Summary of mean nearest-neighbour distance and band gap across crystals of four elements

This table holds mean nearest-neighbour distance and band gap of 10 crystals of four elements, each computed with r2SCAN using the unnamed plane-wave code.

```
crystal,mean nearest-neighbour distance (Å),band gap (eV)
Ti4Ni3PtGe4 (P-43m),2.457,0.4
SrCu2SiS4 (I-42m),2.294,1.7
Zr2NbCN2 (Cm),2.181,0.0
AgHgAsTe3 (Cc),2.681,1.0
KTiTlF6 (P3m1),2.096,4.0
Ti2TaWSi4 (Pmm2),2.612,0.0
Zn5TeSeS3 (R3m),2.382,0.8
TaCu3SeS3 (R3m),2.333,2.0
ZrTiMo2N4 (P3m1),2.153,0.0
Ba2TaBiO6 (P4/mmm),2.252,0.0
```

No clear link between the band gap and the mean nearest-neighbour distance is visible here.